Calculated effective hole mass, effective electron mass, formation energy and minimum direct gap of crystals that contain gold

The following table gives the calculated effective hole mass, effective electron mass, formation energy and minimum direct gap for each of 10 crystals that contain gold. All values were obtained with PBEsol in VASP 6.6.1.

| crystal | structure | hole mass (mₑ) | electron mass (mₑ) | formation energy (eV/atom) | minimum direct gap (eV) |
|---|---|---|---|---|---|
| Ba2AuP | Heusler | 0.21 | 0.129 | -0.89 | 0.8 |
| NaAuBr2 | R-3m | 0.90 | 0.237 | -0.72 | 0.8 |
| YTi2AuO6 | Pmn2_1 | 2.85 | 2.107 | -2.67 | 1.2 |
| K2LuAuI6 | Fm-3m | 0.41 | 0.168 | -1.19 | 1.3 |
| LiAuO | Cmme | 0.39 | 0.477 | -0.94 | 1.4 |
| CsAu2Br3 | Cmcm | 0.90 | 0.375 | -0.66 | 1.4 |
| NaLaAu4O8 | I-4 | 3.78 | 1.658 | -1.10 | 1.6 |
| Al2Au2SeS3 | C2 | 0.63 | 0.266 | -0.58 | 1.9 |
| CsAu3S2 | P-3m1 | 0.43 | 0.344 | -0.46 | 1.9 |
| Au2SeC2SN2 | Pm | 0.93 | 1.213 | 0.47 | 2.2 |

A larger effective electron mass is generally accompanied by a larger effective hole mass in this table. Consider, as a counterexample, LiAuO and NaAuBr2. The effective electron mass is 0.477 mₑ for LiAuO and 0.237 mₑ for NaAuBr2, whereas the effective hole mass is 0.39 mₑ and 0.90 mₑ, so the effective hole mass of LiAuO is smaller despite its larger effective electron mass. The largest effective electron mass in the table belongs to YTi2AuO6 (2.107 mₑ), the smallest to Ba2AuP (0.129 mₑ). Averaged over the 3 crystals that contain oxygen, the effective electron mass is 1.414 mₑ. For the remaining crystals the mean is 0.390 mₑ.